## Density, mean nearest-neighbour distance and minimum direct gap of crystals that contain sulfur

I calculated the density, mean nearest-neighbour distance and minimum direct gap of 9 crystals that contain sulfur with PBEsol in Quantum ESPRESSO, and the results are in the table below. One limitation is that calculations of this kind can't tell whether all these crystals can be made. Some of them have only been described on paper.

```
crystal,structure,density (g/cm³),mean nearest-neighbour distance (Å),minimum direct gap (eV)
BaCaS2,R-3m,3.7,2.94,2.333
Cd2HgSeS2,Imm2,6.0,2.55,0.171
ZrS2,P2_1/c,4.3,2.52,0.850
MgCdS2,R3m,3.5,2.47,1.806
Zn5Te2S3,R3m,5.0,2.39,0.153
Na2SrSiS4,I-42m,2.6,2.39,3.048
Mg2SO,P4/mmm,2.9,2.38,3.124
SiGeSn2Se4S4,C2,4.1,2.27,1.634
GaBSO2,Ima2,3.6,1.67,2.206
```

Mg2SO has the largest minimum direct gap in the table, 3.124 eV, and Zn5Te2S3 the smallest, 0.153 eV. As a rule, a larger minimum direct gap goes with a lower density in this table, with some exceptions. BaCaS2 and MgCdS2 go against this. The minimum direct gap of BaCaS2 is larger (2.333 eV against 1.806 eV), but its density is higher than that of MgCdS2 (3.7 g/cm³ against 3.5 g/cm³).